## Hydrogen interstitials: maximum gap near the Fermi level, maximum shift of a host atom and defect formation energy

The table below lists the maximum gap near the Fermi level, maximum shift of a host atom and defect formation energy of 6 hydrogen interstitials, all calculated with r2SCAN in the unnamed code.

| crystal | crystal structure | defect | max. gap near the Fermi level (eV) | max. shift of a host atom (Å) | defect formation energy (eV) |
|---|---|---|---|---|---|
| LaYGeO5 | Pc | H interstitial, cell of 33 atoms | 2.587 | 0.9 | 2.12 |
| Al2GaP3 | Imm2 | H interstitial, cell of 31 atoms | 1.544 | 0.8 | 2.07 |
| SiGe | Cm | H interstitial, cell of 33 atoms | 0.501 | 0.5 | 1.72 |
| Al2In5P5N2 | Imm2 | H interstitial, cell of 29 atoms | 0.406 | 0.3 | 1.68 |
| MnS | R-3m | H interstitial, cell of 29 atoms | 1.414 | 0.2 | 2.02 |
| SiC | wurtzite | H interstitial, cell of 49 atoms | 2.274 | 0.0 | 3.22 |

The highest defect formation energy in the table belongs to the H interstitial in SiC (3.22 eV), the lowest to the H interstitial in Al2In5P5N2 (1.68 eV). The defect formation energy and the maximum gap near the Fermi level go roughly hand in hand: a higher defect formation energy usually comes with a larger maximum gap near the Fermi level. An exception is found in the H interstitial in SiC and the H interstitial in LaYGeO5, where the crystal with the higher defect formation energy, the H interstitial in SiC (3.22 eV against 2.12 eV), has the smaller maximum gap near the Fermi level, 2.274 eV against 2.587 eV. Each defect is neutral, and its energy is given for atoms exchanged with the pure elements.